Young's modulus, minimum optical phonon frequency and bulk modulus across crystals of space group C2/m

Using PET-OMat-S as implemented in UPET, we obtain the Young's modulus, minimum optical phonon frequency and bulk modulus of 8 crystals of space group C2/m, shown in the table.

```
crystal     Young's modulus (GPa)  min. optical phonon at Γ (cm⁻¹)  bulk modulus (GPa)
ScAl2In2N5                  287.7                             −213              191.32
YSc6GaN8                    316.1                              −79              184.79
TiW4                        241.0                              123              250.72
Pt6WMo2                     317.0                               72              267.42
TaCu5                       117.7                               71              146.97
Nb2W3Mo2                    252.4                              110              246.11
Ti5VN6                      383.4                               92              271.71
GaSbO4                      133.6                              102              146.74
```

The Young's modulus mostly increases along with the bulk modulus: a higher bulk modulus usually comes with a higher Young's modulus. TiW4 departs from this trend: its bulk modulus is higher than that of YSc6GaN8 (250.72 GPa against 184.79 GPa), yet its Young's modulus is lower (241.0 GPa against 316.1 GPa). Crystals that contain nitrogen, 3 in number, reach a mean Young's modulus of 329.1 GPa, while the others reach 212.3 GPa.

Negative entries in the table denote imaginary phonon frequencies, which show that the structure is not stable in this form.